We calculated the Poisson's ratio, elastic constant C12, elastic constant C13 and density of 9 crystals of space group P4/nmm with PET-OMAD-S, using UPET 0.3.1. The values are collected below.

| crystal | Poisson's ratio | C12 (GPa) | C13 (GPa) | density (g/cm³) |
|---|---|---|---|---|
| NaMgSb | 0.2616 | 8.43 | 13 | 3.5 |
| CsLiTe | 0.2881 | 7.31 | 10 | 4.4 |
| CsCdSb | 0.2373 | 6.59 | 12 | 5.8 |
| TiCu | 0.2981 | 127.57 | 98 | 6.7 |
| Cu2Sb | 0.3400 | 59.37 | 81 | 8.7 |
| TaSiAs | 0.2557 | 125.38 | 105 | 9.9 |
| WSiAs | 0.3147 | 163.83 | 133 | 10.5 |
| VWN | 0.3060 | 345.03 | 148 | 12.7 |
| TaMo | 0.3558 | 157.32 | 156 | 14.0 |

Across the table the Poisson's ratio ranges from 0.2373 for CsCdSb to 0.3558 for TaMo. Crystals with a higher density mostly have a higher Poisson's ratio as well. CsCdSb and NaMgSb break the pattern. CsCdSb has the higher density, 5.8 g/cm³ to 3.5 g/cm³, but its Poisson's ratio is lower, 0.2373 to 0.2616.